# Calculated band gaps of crystals that contain tellurium

For 11 crystals that contain tellurium, band gaps were computed with VASP at the HSE06 level and are collected below. Crystal structures were relaxed beforehand with PBE. No calculation enters the mean atomic mass, which is fixed by the formula.

```json
[
  {"crystal": "MgTe", "structure": "zinc blende", "mean atomic mass (u)": 76, "band gap (eV)": 3.1},
  {"crystal": "Mg3Te2Se", "structure": "P3m1", "mean atomic mass (u)": 68, "band gap (eV)": 2.6},
  {"crystal": "MgZnTe2", "structure": "Pmn2_1", "mean atomic mass (u)": 86, "band gap (eV)": 2.5},
  {"crystal": "Cs2LaYZn2Te6", "structure": "C2/m", "mean atomic mass (u)": 116, "band gap (eV)": 2.3},
  {"crystal": "Zn6TeSe5", "structure": "P3m1", "mean atomic mass (u)": 76, "band gap (eV)": 1.4},
  {"crystal": "CsLiTe2", "structure": "P6_3/mmc", "mean atomic mass (u)": 99, "band gap (eV)": 0.8},
  {"crystal": "Sc2GeTe2Se2", "structure": "Pmm2", "mean atomic mass (u)": 82, "band gap (eV)": 0.7},
  {"crystal": "Ba6SiTeN2", "structure": "P-6m2", "mean atomic mass (u)": 101, "band gap (eV)": 0.7},
  {"crystal": "CdHg2Te3", "structure": "P3m1", "mean atomic mass (u)": 149, "band gap (eV)": 0.2},
  {"crystal": "GeSnSb2Te3Se2", "structure": "Cm", "mean atomic mass (u)": 108, "band gap (eV)": 0.0},
  {"crystal": "InCuTe2", "structure": "P3m1", "mean atomic mass (u)": 108, "band gap (eV)": 0.0}
]
```

Crystals with a larger band gap tend to have a lower mean atomic mass. Compared with Sc2GeTe2Se2, Cs2LaYZn2Te6 has a larger band gap (2.3 eV versus 0.7 eV) and yet a higher mean atomic mass (116 u versus 82 u). Among the 3 crystals that contain magnesium, the mean band gap is 2.7 eV. For all others it is 0.8 eV.